# Crystals that contain zinc: minimum direct gap and elastic constant C12

Listed below are 13 crystals that contain zinc with their minimum direct gap and elastic constant C12, as computed with WC in SIESTA.

```json
[
  {"crystal": "Zn2AsI", "structure": "R3m", "minimum direct gap (eV)": 0.32, "C12 (GPa)": 35.52},
  {"crystal": "ZnAlSbSe", "structure": "R3m", "minimum direct gap (eV)": 0.20, "C12 (GPa)": 35.60},
  {"crystal": "ZnCd3Te4", "structure": "P-43m", "minimum direct gap (eV)": 0.80, "C12 (GPa)": 39.62},
  {"crystal": "Zn2TeSe", "structure": "R3m", "minimum direct gap (eV)": 0.54, "C12 (GPa)": 41.21},
  {"crystal": "ZnTe", "structure": "zinc blende", "minimum direct gap (eV)": 1.24, "C12 (GPa)": 43.61},
  {"crystal": "ZnSe", "structure": "wurtzite", "minimum direct gap (eV)": 1.38, "C12 (GPa)": 49.82},
  {"crystal": "ZnCd3Se4", "structure": "P-43m", "minimum direct gap (eV)": 0.72, "C12 (GPa)": 51.46},
  {"crystal": "Zn3CdSeS3", "structure": "P3m1", "minimum direct gap (eV)": 0.81, "C12 (GPa)": 52.86},
  {"crystal": "ZnSe", "structure": "P4_2/mnm", "minimum direct gap (eV)": 1.44, "C12 (GPa)": 57.39},
  {"crystal": "ZnSiAs2", "structure": "I-42d", "minimum direct gap (eV)": 1.10, "C12 (GPa)": 63.79},
  {"crystal": "ZnCu2SiS4", "structure": "I-4", "minimum direct gap (eV)": 1.80, "C12 (GPa)": 80.62},
  {"crystal": "ZnO", "structure": "P4_2/mnm", "minimum direct gap (eV)": 0.94, "C12 (GPa)": 109.45},
  {"crystal": "TiZn2PbO6", "structure": "R3", "minimum direct gap (eV)": 1.27, "C12 (GPa)": 152.86}
]
```

Crystals with a larger minimum direct gap generally have a higher elastic constant C12 as well. Although ZnSe (wurtzite) has a larger minimum direct gap than ZnO (1.38 eV and 0.94 eV), its elastic constant C12 of 49.82 GPa is lower than the 109.45 GPa of ZnO. The elastic constant C12 is highest for TiZn2PbO6, at 152.86 GPa, and lowest for Zn2AsI, at 35.52 GPa.